# Values of Poisson's ratio and maximum zone-centre phonon frequency without LO shift across crystals of space group Pmmm

We ran PBE calculations in SIESTA on 7 crystals of space group Pmmm and collected their Poisson's ratio and maximum zone-centre phonon frequency without LO shift in the table below.

| crystal | Poisson's ratio | max. phonon at Γ, no LO shift (cm⁻¹) |
|---|---|---|
| InAu2Pd | 0.40 | 161.1 |
| InNiAu2 | 0.38 | 181.2 |
| NiPtW2 | 0.35 | 206.9 |
| TiNbW2O8 | 0.31 | 705.7 |
| TiTaAl2 | 0.28 | 312.0 |
| TaCoRhRu | 0.28 | 224.2 |
| Ti2ZnSn | 0.27 | 255.1 |

There is a rough trend in the table: a higher maximum zone-centre phonon frequency without LO shift mostly comes with a lower Poisson's ratio. Take TiNbW2O8 (maximum zone-centre phonon frequency without LO shift 705.7 cm⁻¹, Poisson's ratio 0.31) and Ti2ZnSn (maximum zone-centre phonon frequency without LO shift 255.1 cm⁻¹, Poisson's ratio 0.27). The first has the higher maximum zone-centre phonon frequency without LO shift, but its Poisson's ratio is higher, which goes against the trend. No crystal in the table has a maximum zone-centre phonon frequency without LO shift above that of TiNbW2O8 (705.7 cm⁻¹) or below that of InAu2Pd (161.1 cm⁻¹).